# Results for crystals of space group R-3m: formation energy, density of states near the Fermi level and density

We calculate formation energy, density of states near the Fermi level and density for 11 crystals of space group R-3m with PBEsol, running the unnamed code, and list the results below.

| crystal | formation energy (eV/atom) | DOS within 0.2 eV of the Fermi level (states/eV per atom) | density (g/cm³) |
|---|---|---|---|
| SiSn | 0.224 | 0.27 | 4.566 |
| Ag2Sn | 0.045 | 0.29 | 9.512 |
| InAlSb2 | 0.009 | 0.57 | 6.325 |
| MgGa3Ni4 | −0.395 | 0.44 | 7.973 |
| NiRuSi4 | −0.414 | 0.34 | 5.421 |
| ZnPbSe2 | −0.442 | 0.05 | 7.786 |
| Ac4LiHgGe2 | −0.445 | 0.91 | 8.874 |
| Ta3C2 | −0.689 | 0.29 | 15.024 |
| NbV4N5 | −1.146 | 0.75 | 6.868 |
| Zr4C3O | −1.420 | 0.33 | 6.879 |
| NaWO2 | −1.625 | 0.21 | 9.685 |

For this set, knowing the density of states near the Fermi level tells us little about the density.